9 films that contain ruthenium, density of states near the Fermi level and work function. All values calculated with optB88-vdW in CP2K 2026.2. Geometry relaxation was done separately, with r2SCAN.

```
crystal,crystal structure,film,DOS within 0.2 eV of the Fermi level (states/eV per atom),work function (eV)
RuB2(100),Pmmn,7.1 Å,0.31,5.1
Sc3AuRu2(101),P4/mmm,12.3 Å,0.55,3.7
TiRu2Si(110),Heusler,6.3 Å,0.61,4.7
NbAlRu2(110),Heusler,4.3 Å,0.86,4.9
RuMo(11-20),WC type,8.2 Å,0.96,4.2
RhRu2(001),C2/m,18.4 Å,1.11,5.3
IrRu(10-10),P-3m1,4.7 Å,1.11,5.5
Pt3Ru2(10-11),R-3m,7.0 Å,1.28,5.5
PtRu(100),Pmn2_1,8.2 Å,1.46,5.2
```

The density of states near the Fermi level of PtRu(100), 1.46 states/eV per atom, is the highest in the table. That of RuB2(100), 0.31 states/eV per atom, is the lowest. Crystals with a higher density of states near the Fermi level mostly have a larger work function as well. One exception: RuMo(11-20), with density of states near the Fermi level 0.96 states/eV per atom, has a work function of 4.2 eV, while RuB2(100), with density of states near the Fermi level 0.31 states/eV per atom, has 5.1 eV. So RuMo(11-20) has the higher density of states near the Fermi level but its work function is smaller.